# Calculated density and volume per atom for crystals of space group I-42m

For 12 crystals of space group I-42m, we calculated the density and volume per atom with AM05, using VASP 6.6.1. The results are collected in the following table. The mean atomic mass is taken from the formula of each crystal rather than from the calculations.

| crystal | density (g/cm³) | mean atomic mass (u) | volume per atom (Å³) |
|---|---|---|---|
| CaZr2PbO6 | 6.5 | 53 | 13.49 |
| LuScAl2O6 | 6.5 | 37 | 9.50 |
| In2HgTe4 | 6.3 | 134 | 35.21 |
| CaTi2PbO6 | 6.3 | 44 | 11.63 |
| Zn2GaCuTe4 | 5.8 | 97 | 27.61 |
| Cu2HgSnS4 | 5.7 | 72 | 21.05 |
| ZnCu2GeSe4 | 5.6 | 73 | 21.65 |
| Cu3SbS4 | 4.8 | 55 | 19.08 |
| Cu2ZnSnS4 | 4.7 | 55 | 19.58 |
| Zn2InCuS4 | 4.5 | 55 | 20.14 |
| Zn2GaCuS4 | 4.3 | 49 | 18.88 |
| Zn2AlCuS4 | 3.9 | 44 | 18.78 |

On the whole, a higher mean atomic mass tends to come with a larger volume per atom. This does not hold for CaZr2PbO6 and Zn2GaCuS4. The mean atomic mass of CaZr2PbO6 is higher (53 u against 49 u), but its volume per atom of 13.49 Å³ is smaller than the 18.88 Å³ of Zn2GaCuS4. Going down the group in the series Zn2AlCuS4 18.78 Å³, Zn2GaCuS4 18.88 Å³, Zn2InCuS4 20.14 Å³, the volume per atom rises at every step.